## Sheets that contain sulfur, calculated band gap and effective hole mass

Given below: band gap and effective hole mass of 6 sheets that contain sulfur. All values were calculated with r2SCAN+D4, using VASP 6.6.1. Before these calculations, the structures had been relaxed with PBE+D3(BJ).

| crystal | form | band gap (eV) | hole mass (mₑ) |
|---|---|---|---|
| Al2SeS | 3 layers | 1.849 | 4.393 |
| In4Se3S | 2 layers | 1.517 | 2.688 |
| Ga2In4Se5S | 2 layers | 1.521 | 2.243 |
| MgAl2S4 | single layer | 2.586 | 0.670 |
| Bi2Te2S | 3 layers | 0.614 | 0.532 |
| In6TeSe4S | single layer | 1.956 | 0.316 |

Range of the effective hole mass: from 0.316 mₑ for In6TeSe4S to 4.393 mₑ for Al2SeS. No clear link between band gap and effective hole mass is visible here.